### Films with (11-20) faces that contain antimony compared by ionisation energy, electron affinity and surface energy

The table lists ionisation energy, electron affinity and surface energy for 12 films with (11-20) faces that contain antimony. All values were calculated with PBE in Quantum ESPRESSO.

| crystal | crystal structure | film | ionisation energy (eV) | electron affinity (eV) | surface energy (J/m²) |
|---|---|---|---|---|---|
| Al5SbAs3P(11-20) | R3m | 6.1 Å | 5.13 | 5.0 | 0.7 |
| Al3GaSb3As(11-20) | R3m | 6.5 Å | 4.92 | 4.8 | 0.5 |
| Al4GaSb5(11-20) | R3m | 6.6 Å | 4.83 | 4.8 | 0.5 |
| Al2GaSb3(11-20) | P3m1 | 6.6 Å | 4.79 | 4.7 | 0.5 |
| Al3Ga2Sb4As(11-20) | R3m | 6.5 Å | 4.87 | 4.7 | 0.5 |
| Al4SbAs2P(11-20) | R3m | 10.2 Å | 5.01 | 4.5 | 0.6 |
| BiSb(11-20) | R3m | 4.5 Å | 4.38 | 4.3 | 0.2 |
| Al2SbP(11-20) | R3m | 12.4 Å | 4.88 | 4.2 | 0.5 |
| Al3GaSb2P2(11-20) | R3m | 8.3 Å | 5.07 | 4.1 | 0.5 |
| Ga4InSb5(11-20) | R3m | 8.9 Å | 4.55 | 4.0 | 0.4 |
| GaAlSb2(11-20) | P3m1 | 11.0 Å | 4.83 | 3.9 | 0.4 |
| InSb(11-20) | wurtzite | 9.4 Å | 4.77 | 3.8 | 0.3 |

The trend is positive. A higher surface energy usually comes with a higher ionisation energy. Al2GaSb3(11-20) and GaAlSb2(11-20) form an exception. Al2GaSb3(11-20) has a higher surface energy (0.5 J/m² against 0.4 J/m²). Its ionisation energy is lower all the same (4.79 eV against 4.83 eV). The highest ionisation energy belongs to Al5SbAs3P(11-20), at 5.13 eV. The lowest belongs to BiSb(11-20), at 4.38 eV. Of the crystals listed, 9 contain aluminium. On average, their ionisation energy is 4.93 eV. For the others it is 4.57 eV.